We calculated lattice parameter b, mean nearest-neighbour distance and formation energy for 17 crystals of space group Pm that contain selenium. The method was rVV10 and the program was VASP. The results are collected in the table below. The mean atomic mass is not a calculated result. It follows directly from the formula of each crystal.

| crystal | b (Å) | mean nearest-neighbour distance (Å) | mean atomic mass (u) | formation energy (eV/atom) |
|---|---|---|---|---|
| Ge4Te2SeS | 4.070 | 2.6136 | 82.09 | -0.180 |
| Ge4TeSe2S | 3.981 | 2.5888 | 76.02 | -0.234 |
| Ge3PbSe4 | 3.958 | 2.6420 | 92.62 | -0.257 |
| Ge4TeSeS2 | 3.919 | 2.5603 | 70.15 | -0.267 |
| Ge4Se3S | 3.895 | 2.5726 | 69.94 | -0.297 |
| GePb3Se4 | 4.153 | 2.7664 | 126.26 | -0.312 |
| Ge2SnPbSe4 | 4.149 | 2.7340 | 98.38 | -0.361 |
| Sn4Te2SeS | 4.341 | 2.8162 | 105.13 | -0.378 |
| Ge3SnSe2S2 | 3.923 | 2.5381 | 69.83 | -0.389 |
| Ge4TeSeSO | 3.767 | 2.3796 | 68.14 | -0.421 |
| Ga2TeSe | 4.027 | 2.5459 | 86.50 | -0.426 |
| Sn4TeSeS2 | 4.219 | 2.7395 | 93.19 | -0.464 |
| Pb4Te2SeS | 4.507 | 3.0114 | 149.38 | -0.470 |
| Pb4TeSeS2 | 4.408 | 2.9342 | 137.44 | -0.542 |
| Ge4TeSeO2 | 3.703 | 2.2716 | 66.14 | -0.635 |
| Nb2WMoSe6S2 | 3.407 | 2.5442 | 83.63 | -0.747 |
| HfTiSe6 | 3.660 | 2.5953 | 87.52 | -0.861 |

Most crystals with a larger lattice parameter b also have a larger mean nearest-neighbour distance. This is a tendency, not a strict rule. Not every pair fits. Compare Ge3SnSe2S2 (lattice parameter b 3.923 Å, mean nearest-neighbour distance 2.5381 Å) with HfTiSe6 (lattice parameter b 3.660 Å, mean nearest-neighbour distance 2.5953 Å). The lattice parameter b is larger for Ge3SnSe2S2, and yet the mean nearest-neighbour distance is smaller. In Ge4TeSeS2 3.919 Å, Sn4TeSeS2 4.219 Å, Pb4TeSeS2 4.408 Å, a single element is swapped for the next member of its group. With each swap the lattice parameter b goes up.